This section collects the density of states near the Fermi level, change in volume per atom and distance to the site's neighbours of 11 point defects in crystals that contain silicon. Every value was obtained from PBE calculations carried out in GPAW.

```
crystal,crystal structure,defect,DOS within 0.4 eV of the Fermi level (states/eV per atom),change in volume (%),mean distance to neighbours (Å)
Si3Ge5C4,Pm,10% Ga,0.1,-0.257,2.08
NbSiC2,P3m1,11.1% Bi,0.3,3.700,2.36
TaAlSiC,R3m,25% Ag,0.3,3.112,2.37
Si3Ge4Sn,P3m1,"Al-doped, cell of 32 atoms",0.1,0.437,2.46
HfTi3Si4,Pm,6.25% Ge,0.4,0.503,2.65
SiGe3Sn2,P3m1,25% In,0.2,-0.249,2.68
MoSiGe,I4mm,"Sn-doped, cell of 27 atoms",0.2,1.811,2.76
TiSi2,Cmcm,25% Ga,0.3,3.374,2.80
Ti3TaSi3Ge,Pmm2,"16.7% Zr, −1.2% biaxial strain in the (001) plane",0.6,1.296,2.84
TaSiGe,P3_212,"Sn-doped, cell of 27 atoms",0.4,3.124,2.90
Zr2TiPtSi4,Pm,25% Nb,0.5,-1.229,3.03
```

- Among all entries, the largest change in volume per atom is found for NbSiC2 with 11.1% Bi and the smallest change in volume per atom for Zr2TiPtSi4 with 25% Nb, with values of 3.700 % and -1.229 % respectively.
- Within this set, the density of states near the Fermi level of a crystal gives little indication of its change in volume per atom.
- For the 3 crystals that contain tantalum, the change in volume per atom averages 2.511 %. The remaining entries average 1.011 %.